## Calculated volume per atom and density of crystals that contain phosphorus

Calculations with PBEsol in VASP supply the volume per atom and density of the 13 crystals that contain phosphorus shown below. The values of mean atomic mass are taken from the formula of each crystal and were not calculated.

```
crystal,volume per atom (Å³),density (g/cm³),mean atomic mass (u)
HfAuSiP (P4/nmm),16.48,10.9,108.6
InCuPCl (I2_12_12_1),22.74,4.5,61.2
TlSb2P3 (P-6m2),27.24,5.5,90.1
BeGeP2 (P3m1),17.26,3.5,35.9
Ga2In2BiP3 (Cm),25.21,5.5,83.9
Ga4SbAs2P (P1),23.35,5.2,72.7
Ga3Bi2P (I-4m2),27.39,6.6,109.7
CdSnP2 (I-42d),25.11,4.8,73.3
AlGa5P6 (P31m),20.16,3.9,46.8
B12SbP (R3m),9.46,3.5,20.2
In4BiAsP2 (P1),28.91,5.8,100.6
Ca3AsP (Pmm2),31.51,2.4,45.2
SnP (zinc blende),28.64,4.3,74.8
```

A tendency is apparent: the mean atomic mass is mostly higher in those crystals where the density is higher. The tendency does not hold for Ga4SbAs2P and SnP. With a density of 5.2 g/cm³, Ga4SbAs2P lies above SnP at 4.3 g/cm³, yet the mean atomic mass of Ga4SbAs2P is lower, with 72.7 u against 74.8 u. SnP is less dense than Ga4SbAs2P despite its heavier atoms. The reason is the larger space each atom occupies in SnP, 28.64 Å³ as opposed to 23.35 Å³. The highest density in the table belongs to HfAuSiP (10.9 g/cm³). The lowest is that of Ca3AsP (2.4 g/cm³).